Table of minimum direct gaps for crystals that contain gallium

Using the unnamed code with HSE06, the minimum direct gaps were calculated for 12 crystals that contain gallium. The table shows the results. Structures were not relaxed with the method used here but earlier, with PBEsol. The mean atomic mass follows from the chemical formula alone and did not need any calculation.

```
crystal       structure  mean atomic mass (u)  minimum direct gap (eV)
Al2Ga2As3P         Amm2                 56.14                      2.0
GaP         zinc blende                 50.35                      2.9
MgGaInO4            R3m                 38.98                      3.9
ScGa3O6              Cm                 35.01                      4.6
GaCuTeSe     I2_12_12_1                 84.96                      1.2
La2AlGaO6           R-3                 47.05                      6.0
YGaO3               R32                 41.33                      5.1
AlGaO3              R3c                 28.94                      5.9
Al2Ga4AsP5         Pmm2                 46.89                      2.2
ScGa2B3N6            Cm                 25.07                      4.0
Ga3AlAs4            R3m                 66.98                      1.6
GaCuO2         P6_3/mmc                 41.32                      3.8
```

Of all the crystals listed, La2AlGaO6 has the largest minimum direct gap (6.0 eV) and GaCuTeSe the smallest (1.2 eV). A higher mean atomic mass mostly goes with a smaller minimum direct gap in this table. The tendency does not hold for La2AlGaO6 and MgGaInO4: La2AlGaO6 has the higher mean atomic mass, 47.05 u against 38.98 u, but a larger minimum direct gap, 6.0 eV against 3.9 eV. Compare YGaO3 and ScGa2B3N6 as well. The mean atomic mass of YGaO3 (41.33 u) is higher than that of ScGa2B3N6 (25.07 u), while the minimum direct gap of YGaO3 is larger, with 5.1 eV against 4.0 eV. For the 6 crystals that contain oxygen, the minimum direct gap averages 4.9 eV. The other crystals average 2.3 eV.